Crystals of two elements, band gap, mean nearest-neighbour distance and Fermi velocity from calculation

For 7 crystals of two elements, band gap, mean nearest-neighbour distance and Fermi velocity were computed at the r2SCAN+D3(BJ)-ATM level using the unnamed code and are summarized in the table.

```
crystal	band gap (eV)	mean nearest-neighbour distance (Å)	mean Fermi velocity (×10⁵ m/s)
VAl3 (I4/mmm)	0.00	2.64	2.26
Ag2Sn (antifluorite)	0.00	2.79	11.71
PtRh2 (Immm)	0.00	2.70	4.14
TaC (P6_3/mmc)	0.00	2.13	6.35
PdPt (P4/mmm)	0.00	2.76	3.46
HgSe (rock salt)	0.00	2.86	6.28
TiN (rock salt)	0.00	2.11	7.40
```

Fermi velocity and mean nearest-neighbour distance show no systematic correlation here. Despite similar Fermi velocity (6.35 ×10⁵ m/s for TaC, 6.28 ×10⁵ m/s for HgSe), the mean nearest-neighbour distance differs markedly: 2.13 Å against 2.86 Å.